# Crystals of space group P-6m2 that contain iodine and their Fermi velocity and formation energy

We report the Fermi velocity and formation energy of 6 crystals of space group P-6m2 that contain iodine. The values were obtained from PBEsol calculations in VASP. Unlike the other columns, the mean atomic mass was not calculated but taken from the formula.

```json
[
  {"crystal": "Ti2IN", "mean Fermi velocity (×10⁵ m/s)": 2.40, "formation energy (eV/atom)": -0.68, "mean atomic mass (u)": 59},
  {"crystal": "Zn2PI", "mean Fermi velocity (×10⁵ m/s)": 5.50, "formation energy (eV/atom)": -0.13, "mean atomic mass (u)": 72},
  {"crystal": "Co2AsI", "mean Fermi velocity (×10⁵ m/s)": 2.89, "formation energy (eV/atom)": 0.06, "mean atomic mass (u)": 80},
  {"crystal": "Zn2AsI", "mean Fermi velocity (×10⁵ m/s)": 5.90, "formation energy (eV/atom)": -0.13, "mean atomic mass (u)": 83},
  {"crystal": "Zn2SbI", "mean Fermi velocity (×10⁵ m/s)": 6.97, "formation energy (eV/atom)": -0.06, "mean atomic mass (u)": 95},
  {"crystal": "Sn2SbI", "mean Fermi velocity (×10⁵ m/s)": 6.44, "formation energy (eV/atom)": -0.22, "mean atomic mass (u)": 122}
]
```

The Fermi velocity mostly increases with the mean atomic mass, so a higher mean atomic mass usually means a higher Fermi velocity. Co2AsI and Zn2PI run against this tendency. Co2AsI has the higher mean atomic mass of the two (80 u against 72 u), yet its Fermi velocity is lower (2.89 ×10⁵ m/s against 5.50 ×10⁵ m/s).